Here we compare lattice parameter b and mean nearest-neighbour distance for 11 crystals of space group C2/m that contain tellurium. The values come from calculations with r2SCAN+rVV10, run in VASP 6.6.1.

| crystal | b (Å) | mean nearest-neighbour distance (Å) |
|---|---|---|
| PdGeTe3 | 3.95 | 2.608 |
| VPt2Te6 | 3.96 | 2.700 |
| PtMoTe4 | 3.75 | 2.710 |
| Sb4Te3S3 | 4.09 | 2.761 |
| Ge6Te2Se3S | 4.03 | 2.783 |
| PtSn3Te8 | 4.19 | 2.883 |
| Sn6Te2Se3S | 4.29 | 2.976 |
| GeBiSbTe4 | 4.30 | 2.988 |
| GeSnSb4Te8 | 4.30 | 3.008 |
| Bi4AsTe4Br | 4.31 | 3.044 |
| SnBiSbTe4 | 4.38 | 3.059 |

SnBiSbTe4 has the largest lattice parameter b in the table, at 4.38 Å. PtMoTe4 has the smallest lattice parameter b, at 3.75 Å. There is a tendency here. Crystals with a larger mean nearest-neighbour distance mostly show a larger lattice parameter b too. PtMoTe4 goes against this. Its mean nearest-neighbour distance is larger than that of PdGeTe3, 2.710 Å against 2.608 Å. Yet its lattice parameter b is smaller: 3.75 Å against 3.95 Å.